The table lists the electron affinity, surface energy and minimum direct gap of 14 films that contain magnesium, calculated with r2SCAN in VASP.

```
crystal	crystal structure	film	electron affinity (eV)	surface energy (J/m²)	minimum direct gap (eV)
MgCdS2(11-20)	P3m1	8.1 Å	3.583	0.519	3.003
MgS2(11-20)	R-3m	21.9 Å	3.913	0.678	1.532
MgGeO2(001)	Pnma	10.1 Å	3.530	0.524	2.258
MgZn4Te5(11-20)	R3m	4.3 Å	3.149	0.268	2.527
Mg2SnS3(10-10)	P-3m1	16.4 Å	2.895	0.672	1.161
MgHfIn2O6(11-20)	P-3m1	7.0 Å	3.715	0.902	2.329
Sr2MgWO6(100)	I4/m	5.6 Å	1.933	1.257	3.076
MgF2(101)	rutile	5.2 Å	1.864	0.879	7.017
MgHgTe2(11-20)	R3m	4.6 Å	3.411	0.226	2.284
Mg3HgSe2S2(11-20)	P3m1	8.3 Å	3.830	0.455	2.446
Mg4HgTe5(100)	I-4	15.3 Å	4.843	0.588	0.970
MgZnO2(11-20)	R-3m	4.5 Å	4.094	2.240	0.539
MgZn2Te3(100)	Imm2	6.5 Å	3.433	0.355	2.490
CaMg2Sb2(10-11)	P-3m1	14.2 Å	3.938	0.826	1.332
```

The largest minimum direct gap belongs to MgF2(101), the smallest to MgZnO2(11-20). Where the electron affinity is larger, the minimum direct gap is mostly smaller. Compare Mg3HgSe2S2(11-20) and Mg2SnS3(10-10): the electron affinity is 3.830 eV against 2.895 eV, the minimum direct gap 2.446 eV against 1.161 eV, so Mg3HgSe2S2(11-20) combines a larger electron affinity with a minimum direct gap that is larger. The tendency also fails for MgCdS2(11-20) and MgHgTe2(11-20). Although the electron affinity of MgCdS2(11-20) is larger (3.583 eV against 3.411 eV), its minimum direct gap is larger (3.003 eV against 2.284 eV for MgHgTe2(11-20)).